### Calculated net spin moment per atom and band gap of crystals that contain manganese

The following table gives net spin moment per atom and band gap for 18 crystals that contain manganese. The values were obtained from HSE06 calculations performed with VASP. The crystal structures had been relaxed beforehand with PBEsol.

```
crystal,structure,net moment per atom (μB),band gap (eV)
MnCdTe2,Cm,0.000,2.28
MnCuO2,P-1,0.000,2.06
TiMnO3,R-3,0.000,3.05
Mn2Te3,R-3c,0.000,0.00
MnAl4HgSe8,F-43m,0.357,1.77
Mn2S3,R-3c,0.000,0.00
MnRu3Ge4,R3,0.592,0.00
MnPb2TeSe2,P3m1,0.833,0.46
Ba2MnWO6,Fm-3m,0.500,2.02
MnGe,P2_13,1.347,0.00
Cs2MnH3F3,Fmm2,0.333,3.11
MnTeS,Pca2_1,0.340,0.00
MgMnTe2,P-4m2,1.250,2.37
NaMnO2,P-1,0.000,3.89
LiMnPO4,R-3,0.714,5.07
Mn2Se3,R-3c,0.000,0.00
RbMnF3,cubic perovskite,0.000,5.51
MnBiO3,R3,0.200,1.34
```

No clear relation between band gap and net spin moment per atom is evident in this table.